# Basal-plane lattice thermal conductivities at 300 K of crystals of space group P3m1

For 8 crystals of space group P3m1, basal-plane lattice thermal conductivities at 300 K were calculated with PET-OMat-S using UPET and are tabulated below. Mean atomic masses follow from the formulas, not from the calculations.

\begin{tabular}{lrr}
\hline
crystal & basal-plane lattice thermal conductivity at 300 K (W/(m K)) & mean atomic mass (u) \\
\hline
B3SbAs2 & 334.05 & 50.7 \\
GaInP2 & 41.27 & 61.6 \\
Al3GaIn2P6 & 35.30 & 47.2 \\
Al3GaIn2Sb6 & 10.77 & 92.6 \\
Al3GaIn2As6 & 18.79 & 69.2 \\
Al3GaIn2N6 & 75.47 & 38.7 \\
GaIn3N4 & 52.23 & 58.8 \\
GaIn3P4 & 35.43 & 67.3 \\
\hline
\end{tabular}

A higher mean atomic mass tends to go with a lower basal-plane lattice thermal conductivity at 300 K, with some exceptions. The trend does not hold for GaInP2 and Al3GaIn2P6. GaInP2 has the higher mean atomic mass, 61.6 u against 47.2 u, but its basal-plane lattice thermal conductivity at 300 K is higher, 41.27 W/(m K) against 35.30 W/(m K).